**Calculated distance to the site's neighbours, maximum gap near the Fermi level and change in volume per atom for point defects in crystals that contain oxygen**

The following 6 point defects in crystals that contain oxygen were calculated with PBEsol in GPAW 26.7.0, and the table reports their distance to the site's neighbours, maximum gap near the Fermi level and change in volume per atom.

```
crystal    crystal structure                      defect  mean distance to neighbours (Å)  max. gap near the Fermi level (eV)  change in volume (%)
Al4SnO8                 C2/m  Cl-doped, cell of 39 atoms                             2.44                               3.007                 3.865
KLaO2                   R-3m                      25% Zr                             2.16                               2.949                -6.571
ZnO                rock salt                     12.5% H                             2.15                               1.814                 1.387
In2O3                   R-3c                      25% Sn                             2.15                               0.611                 2.356
Sr2HfTiO6               I4/m                     16.7% N                             2.06                               1.631                 1.897
GeSnO4               P-42_1m  Ta-doped, cell of 24 atoms                             2.01                               1.278                 1.147
```

A larger distance to the site's neighbours usually goes with a larger maximum gap near the Fermi level in this table. In2O3 with 25% Sn and Sr2HfTiO6 with 16.7% N run counter to this tendency. In2O3 with 25% Sn has the larger distance to the site's neighbours of the two, 2.15 Å against 2.06 Å, but a smaller maximum gap near the Fermi level, 0.611 eV against 1.631 eV. Among the crystals listed, Cl-doped Al4SnO8 has the largest maximum gap near the Fermi level, at 3.007 eV, while In2O3 with 25% Sn has the smallest, at 0.611 eV. KLaO2 with 25% Zr and ZnO with 12.5% H have nearly the same distance to the site's neighbours (2.16 Å and 2.15 Å) but clearly different maximum gaps near the Fermi level (2.949 eV and 1.814 eV).